For 15 sheets that contain sulfur I calculated the energy above the bulk, mean nearest-neighbour distance and layer spacing with PET-OMat-S+D3(BJ), using UPET, and collected the results in the table below.

| crystal | form | energy above the bulk (J/m²) | mean nearest-neighbour distance (Å) | layer spacing (Å) |
|---|---|---|---|---|
| Sb4Se3S3 | 2 layers | 0.340 | 2.74 | 9.3423 |
| PtSnS4 | 3 layers | 0.452 | 2.43 | 5.2752 |
| TaReS4 | 3 layers | 0.548 | 2.41 | 6.0519 |
| Ga2SeS | 4 layers | 0.307 | 2.41 | 7.7883 |
| HfSeS | 4 layers | 0.430 | 2.58 | 5.9273 |
| YBi2SbS6 | 2 layers | 0.324 | 2.67 | 9.1112 |
| InS | 5 layers | 0.624 | 2.55 | 4.1056 |
| In2SeS | 3 layers | 0.322 | 2.60 | 8.2095 |
| YBiSe2S | 3 layers | 0.387 | 2.79 | 9.4157 |
| GaInS2 | 4 layers | 0.324 | 2.45 | 7.8832 |
| ZrHf2S6 | 2 layers | 0.432 | 2.54 | 5.7412 |
| PtS2 | 2 layers | 0.632 | 2.39 | 4.7630 |
| Sb4Te2SeS3 | 3 layers | 0.347 | 2.78 | 9.5117 |
| WS3 | 2 layers | 0.388 | 2.23 | 5.4728 |
| Hf3TiS8 | 2 layers | 0.439 | 2.49 | 5.7104 |

In this set, Sb4Te2SeS3 has the largest layer spacing, 9.5117 Å, and InS the smallest, 4.1056 Å. Looking down the columns, crystals with a larger layer spacing usually show a lower energy above the bulk. For YBiSe2S and Ga2SeS, the layer spacing is 9.4157 Å and 7.7883 Å, and the energy above the bulk is 0.387 J/m² and 0.307 J/m². Here the crystal with the larger layer spacing has the higher energy above the bulk, against the tendency. Another exception: TaReS4 has a larger layer spacing than WS3 (6.0519 Å against 5.4728 Å), but its energy above the bulk is higher, 0.548 J/m² compared with 0.388 J/m².